Table of maximum zone-centre phonon frequency without LO shift, bulk modulus and minimum optical phonon frequency for crystals of space group Fmm2 that contain germanium

For each of 7 crystals of space group Fmm2 that contain germanium, the maximum zone-centre phonon frequency without LO shift, bulk modulus and minimum optical phonon frequency were calculated with PET-MAD-S 1.6 in UPET 0.3.1 and entered in the table below.

\begin{tabular}{lrrr}
\hline
crystal & max. phonon at Γ, no LO shift (cm⁻¹) & bulk modulus (GPa) & min. optical phonon at Γ (cm⁻¹) \\
\hline
ZnRh2Ge3 & 277.0 & 133.2 & 66 \\
V3GeTe5Se & 270.8 & 84.5 & 68 \\
InRh2Ge3 & 263.2 & 126.6 & 76 \\
W5Si7Ge3 & 418.4 & 192.2 & 95 \\
W10Si5Ge & 464.3 & 249.9 & 96 \\
W5Si9Ge & 438.0 & 199.3 & 100 \\
W2MoSi5Ge & 425.3 & 191.6 & 144 \\
\hline
\end{tabular}

- On the whole, the bulk modulus is higher where the maximum zone-centre phonon frequency without LO shift is higher.
- V3GeTe5Se and InRh2Ge3 do not fit the pattern. With 270.8 cm⁻¹, V3GeTe5Se has a higher maximum zone-centre phonon frequency without LO shift than InRh2Ge3 with 263.2 cm⁻¹, yet the bulk modulus of V3GeTe5Se (84.5 GPa) is lower than that of InRh2Ge3 (126.6 GPa).
- The highest bulk modulus belongs to W10Si5Ge (249.9 GPa) and the lowest to V3GeTe5Se (84.5 GPa).
- A mean bulk modulus of 208.2 GPa is found for the 4 crystals that contain silicon, and of 114.8 GPa for the rest.